The calculations used PET-OMAD-S as implemented in UPET 0.3.1. They were carried out for 13 crystals of three elements. The table gives the resulting longitudinal speed of sound, Grüneisen parameter and Young's modulus.

```
crystal      structure  longitudinal speed of sound (km/s)  Grüneisen parameter at 300 K  Young's modulus (GPa)
SnSiO4             I-4                                 3.5                         0.237                  37.65
SrCd2Ge2        I4/mmm                                 3.3                         1.786                  46.63
ZrRuSb    half-Heusler                                 4.4                         1.640                  69.77
Ca4Se3S          Pm-3m                                 5.2                         1.583                  84.52
Sc4AsP3          Pm-3m                                 6.4                         1.619                 138.42
B6Sb5As             Cm                                 5.7                         0.765                 174.84
InB3P4           P-43m                                 7.6                         0.548                 178.56
Al4CoRu3         Im-3m                                 6.7                         1.778                 276.30
Al2CoOs         P4/mmm                                 6.0                         1.748                 299.77
Al5BN6            P31m                                10.9                         0.805                 335.64
RuSiO4          I4_1md                                 8.8                         1.159                 354.14
AlBN2               Cm                                11.9                         1.032                 406.94
LuHf2B6           R-3m                                 6.9                         1.540                 479.52
```

Where the Young's modulus is higher, the longitudinal speed of sound is mostly higher too. An exception appears with LuHf2B6 and Al5BN6. With 479.52 GPa, LuHf2B6 has the higher Young's modulus, while Al5BN6 has 335.64 GPa. The longitudinal speed of sound of LuHf2B6, 6.9 km/s, is lower than the 10.9 km/s of Al5BN6. No crystal in the table exceeds the longitudinal speed of sound of AlBN2, which is 11.9 km/s. None falls below that of SrCd2Ge2, which is 3.3 km/s. Taken together, the 4 crystals that contain aluminium average 8.9 km/s in longitudinal speed of sound. The remaining crystals average 5.8 km/s.